## Calculated volume per atom, elastic constant C13, bulk modulus and longitudinal speed of sound for crystals of three elements

I calculated the volume per atom, elastic constant C13, bulk modulus and longitudinal speed of sound of 11 crystals of three elements with MACE-MPA-0, using MACE, and collected the results in the following table.

| crystal | volume per atom (Å³) | C13 (GPa) | bulk modulus (GPa) | longitudinal speed of sound (km/s) |
|---|---|---|---|---|
| Ti3Nb2N5 (I4/mmm) | 10.138 | 120.1 | 274 | 8.223 |
| GaInSb2 (R3m) | 32.966 | 24.8 | 45 | 3.669 |
| Y2Te2O (P-6m2) | 27.803 | 21.9 | 50 | 3.299 |
| HfRu2Ge (P4/mmm) | 15.296 | 149.5 | 223 | 5.361 |
| Co3Pt2Si10 (C2/m) | 14.277 | 139.1 | 170 | 5.940 |
| InNi2Ag (P-6m2) | 16.659 | 72.2 | 95 | 4.015 |
| TiFe2Pd (P4mm) | 13.712 | 127.5 | 149 | 5.187 |
| InAuO2 (R-3m) | 15.570 | 84.6 | 108 | 4.142 |
| AlInO3 (R32) | 10.846 | 109.3 | 186 | 7.199 |
| Hf2Ta3N5 (R-3m) | 11.197 | 277.5 | 318 | 5.396 |
| Sr4Bi2O (I4/mmm) | 32.021 | 21.2 | 40 | 3.580 |

When the crystals were compared, those with a higher bulk modulus mostly also had a higher elastic constant C13. Ti3Nb2N5 and Co3Pt2Si10 went against this. With 274 GPa, Ti3Nb2N5 had a higher bulk modulus than Co3Pt2Si10, which had 170 GPa. Even so, the elastic constant C13 of Ti3Nb2N5, 120.1 GPa, was lower than that of Co3Pt2Si10, 139.1 GPa.